## Crystals of two elements: minimum optical phonon frequency and static permittivity

This table covers 7 crystals of two elements. It shows minimum optical phonon frequency and static permittivity. These were computed with PBE, using ABINIT.

```
crystal	structure	min. optical phonon at Γ (cm⁻¹)	static relative permittivity
SrC2	C2/c	50.72	9.3
InF3	R-3c	95.62	6.3
GaF3	R-3c	123.08	7.1
SrF2	fluorite	195.52	7.8
SiO2	rutile	223.26	11.4
CaF2	fluorite	229.75	8.7
BN	wurtzite	474.34	6.8
```

Minimum optical phonon frequency does not tell us much about static permittivity here. There is no clear pattern. The minimum optical phonon frequency ranges from 50.72 cm⁻¹ for SrC2 to 474.34 cm⁻¹ for BN.